Effective hole mass and band gap of crystals that contain oxygen

Below are effective hole mass and band gap for 16 crystals that contain oxygen. All values come from LDA calculations run in FLEUR. Before these calculations, the structures were relaxed with PBE.

```
crystal             hole mass (mₑ)  band gap (eV)
LaZnPO (P4/nmm)              0.397          0.476
LaBeSbO (P4/nmm)             0.273          0.570
LiYSeO (P3m1)                0.579          1.292
KAuSeO6 (P312)               3.647          1.421
TiSiO4 (P-42_1m)             1.867          1.478
Sr2TiPbO6 (Fm-3m)            1.202          1.595
HfSnO4 (P-4m2)               1.820          1.645
TiO2 (rutile)                3.553          1.759
BaHfAl2O6 (P4/mmm)           2.103          1.991
La2TiPbO6 (R-3)              0.841          2.137
AlInO3 (R3c)                 2.618          2.186
YTaO4 (P-4m2)                1.399          2.288
ScAl2BiO6 (R3)               1.641          2.908
LuYAl2O6 (P-3m1)             1.238          3.362
YGaO3 (R-3c)                 1.145          3.619
ScAlO3 (R3c)                 1.089          4.579
```

Effective hole mass and band gap do not appear to be linked in any clear way here. Averaged over the 3 crystals that contain lanthanum, the effective hole mass is 0.504 mₑ. For the remaining crystals it is 1.839 mₑ. The band gaps from LDA are typically underestimated compared with measurements.